Crystals that contain oxygen compared by net spin moments per atom

This table gives the net spin moments per atom of 10 crystals that contain oxygen. The figures were calculated, using PBE within CP2K. We take the structures as relaxed with PBEsol, a separate method from the one behind the tabulated values. Unlike the other columns, the mean atomic mass is fixed by the formula and was not computed. A word of caution: calculations like these cannot establish that every crystal listed can be made, and some exist only on paper.

```
crystal           structure  net moment per atom (μB)  mean atomic mass (u)
NiO                  Cmc2_1                      0.95                  37.3
MoO2               fluorite                      0.67                  42.6
LaFeO3     cubic perovskite                      0.59                  48.6
NbCrO4               I4_1md                      0.50                  34.8
Cs2NiO2              I4/mmm                      0.40                  71.3
Sr3LiIrO6              R-3c                      0.18                  50.7
Cd2Re2O7              Fd-3m                      0.11                  64.5
ZrHfTiVO8                Pm                      0.08                  41.4
Ti3TaO8                Immm                      0.06                  37.7
Sr2NbRuO6            P4/mmm                      0.00                  46.5
```

The largest net spin moment per atom in the table belongs to NiO, at 0.95 μB, and the smallest to Sr2NbRuO6, at 0.00 μB. Knowing the net spin moment per atom of a crystal here tells us little about its mean atomic mass.